For each of 6 crystals of space group P2/m that contain sulfur, the table gives the shear modulus, lattice parameter b, bulk modulus and lattice parameter c as calculated with rev-vdW-DF2 in CP2K.

| crystal | shear modulus (GPa) | b (Å) | bulk modulus (GPa) | c (Å) |
|---|---|---|---|---|
| PtMoS4 | 31 | 3.412 | 54 | 6.22 |
| HfNbS4 | 33 | 3.474 | 47 | 6.05 |
| HfPtS4 | 24 | 3.598 | 41 | 5.88 |
| WSnS4 | 28 | 3.484 | 41 | 6.67 |
| HfPtSe2S2 | 21 | 3.676 | 39 | 6.01 |
| TiPtSe2S2 | 22 | 3.562 | 38 | 5.97 |

The lattice parameter c ranges from 5.88 Å for HfPtS4 to 6.67 Å for WSnS4. On the whole, a larger lattice parameter c goes with a smaller lattice parameter b. Compare WSnS4 with PtMoS4: the lattice parameter c is 6.67 Å for WSnS4 and 6.22 Å for PtMoS4, so larger for WSnS4, whereas the lattice parameter b of WSnS4, 3.484 Å, is larger than that of PtMoS4, 3.412 Å.